# Lattice parameter a and minimum optical phonon frequency computed for crystals with the Heusler structure

9 crystals with the Heusler structure were calculated with WC in SIESTA 5.4.2. The table gives their lattice parameter a and minimum optical phonon frequency.

| crystal | a (Å) | min. optical phonon at Γ (cm⁻¹) |
|---|---|---|
| VAlFe2 | 5.66 | 253.5 |
| V2RuMo | 6.02 | 200.7 |
| LiIn2Pd | 6.57 | 117.0 |
| CuHg2Bi | 6.98 | 48.4 |
| LiHg2Bi | 7.19 | 65.6 |
| NaHg2Bi | 7.32 | 61.1 |
| Cs2BrF | 7.96 | -65.5 |
| Cs2BrCl | 8.29 | 66.2 |
| Cs2IBr | 8.74 | 57.0 |

Cs2IBr has the largest lattice parameter a in the table, 8.74 Å, and VAlFe2 the smallest, 5.66 Å. Crystals with a larger lattice parameter a mostly have a lower minimum optical phonon frequency. Cs2BrCl and CuHg2Bi go against this: Cs2BrCl has the larger lattice parameter a (8.29 Å against 6.98 Å), yet its minimum optical phonon frequency is higher, 66.2 cm⁻¹ against 48.4 cm⁻¹. A negative frequency in this table is an imaginary frequency. It shows that the crystal is not stable in the structure used here.